## Calculated net spin moments per atom for crystals of space group P3m1

6 crystals of space group P3m1. Columns: net spin moments per atom. Values calculated with LDA, run in SIESTA. Relaxation was done separately, with PBE+D3(BJ). Mean atomic mass: taken from the formula, not computed.

```
crystal    net moment per atom (μB)  mean atomic mass (u)
V2W2TeS7                      0.084                 68.47
TaReSe2S2                     0.000                 98.20
VMoTe2SeS                     0.114                 85.52
VWSeS3                        0.108                 68.32
Nb2VWS8                       0.045                 56.42
VPbSe3S                       0.191                 87.85
```

Range of net spin moment per atom: from 0.000 μB for TaReSe2S2 to 0.191 μB for VPbSe3S. In this set, net spin moment per atom does not follow mean atomic mass in any clear way.